For 10 crystals that contain arsenic I calculated the volume per atom and density with PBEsol, using SIESTA. The results are in the table. Unlike the other columns, the mean atomic mass follows directly from the formula.

```
crystal     structure  volume per atom (Å³)  density (g/cm³)  mean atomic mass (u)
Tl4As3           R-3m                  25.9             9.55                 148.9
SrHg2As2        P-3m1                  25.3             8.37                 127.7
Bi3As5            R3m                  26.8             7.75                 125.2
LaRu3As2       P6/mmm                  17.4             9.43                  98.7
Ga4SbAs3         Amm2                  24.7             5.25                  78.2
GaIn6As2P5       I4mm                  21.0             5.99                  76.0
Ga3BAs4           R3m                  20.8             5.19                  65.0
Mg4PbAs2P2     P4/mmm                  24.7             3.86                  57.4
V4AsPC2         P-6m2                  11.3             6.13                  41.7
Li2Fe2AsP        P4mm                  13.6             4.72                  38.6
```

On the whole, the volume per atom is larger where the mean atomic mass is higher. LaRu3As2 and Mg4PbAs2P2 go against this. LaRu3As2 has the higher mean atomic mass of the two, 98.7 u compared with 57.4 u, but its volume per atom, 17.4 Å³, is smaller than the 24.7 Å³ of Mg4PbAs2P2.

Averaged over the 4 crystals that contain phosphorus, the volume per atom is 17.6 Å³. For the rest it is 23.5 Å³. I get the largest volume per atom for Bi3As5, at 26.8 Å³, and the smallest volume per atom for V4AsPC2, at 11.3 Å³. Whether every crystal here can actually be made is not something these calculations show. Some are only known on paper.